Computed with PBE (VASP): formation energies for 12 crystals that contain neodymium. Mean atomic masses are from the formulas, not from the runs.

```
crystal                 mean atomic mass (u)  formation energy (eV/atom)
NdV4Si12 (Im-3)                        40.30                       0.361
NdMnSi3 (P6_3/mmc)                     56.69                      -0.476
Nd2MnO4 (I4/mmm)                       58.20                      -2.735
NdZnFe3Ni2 (P6_3/mmc)                  70.65                      -0.101
NdVZn5 (Pnma)                          74.58                      -0.150
NdGa2Co3 (P6/mmm)                      76.75                      -0.326
Nd2FeNi2Ge5 (Ibam)                     82.49                      -0.602
NdNi2Sb2 (P4/nmm)                     101.03                      -0.638
NdCo3Sn6 (Pmmn)                       103.33                      -0.228
NdIn2Tl2Ni4 (P6_3/mmc)                113.05                      -0.089
Nd2FeHgGe2 (Pnma)                     115.03                      -0.513
Nd22MnOs7 (Fm-3m)                     151.99                       0.052
```

The formation energy ranges from -2.735 eV/atom for Nd2MnO4 to 0.361 eV/atom for NdV4Si12. In this set, the mean atomic mass shows no clear trend with the formation energy. The 3 crystals that contain manganese have a mean formation energy of -1.053 eV/atom, the others -0.254 eV/atom.